# Table: entropy at 298 K, basal-plane thermal expansion coefficient at 300 K and maximum zone-centre phonon frequency without LO shift of crystals that contain antimony

For 6 crystals that contain antimony, the entropy at 298 K, basal-plane thermal expansion coefficient at 300 K and maximum zone-centre phonon frequency without LO shift were calculated with PBEsol in VASP. The results are given below.

```
crystal,structure,entropy at 298 K (J/(K·mol of atoms)),basal-plane thermal expansion coefficient at 300 K (×10⁻⁶/K),"max. phonon at Γ, no LO shift (cm⁻¹)"
Al3SbP2,P3m1,25.7,3.12,429
Al2GaSb3,P3m1,35.2,4.35,322
KZnSb,P4/nmm,43.5,22.22,176
BaAgSb,P6_3/mmc,47.6,13.09,150
In2SbAs,P3m1,42.3,4.73,203
Ga2SbAs,P3m1,36.4,6.24,250
```

Without exception, a higher rank in maximum zone-centre phonon frequency without LO shift corresponds to a lower rank in entropy at 298 K. Of the crystals in the table, Al3SbP2 has the highest maximum zone-centre phonon frequency without LO shift, at 429 cm⁻¹, and BaAgSb has the lowest maximum zone-centre phonon frequency without LO shift, at 150 cm⁻¹.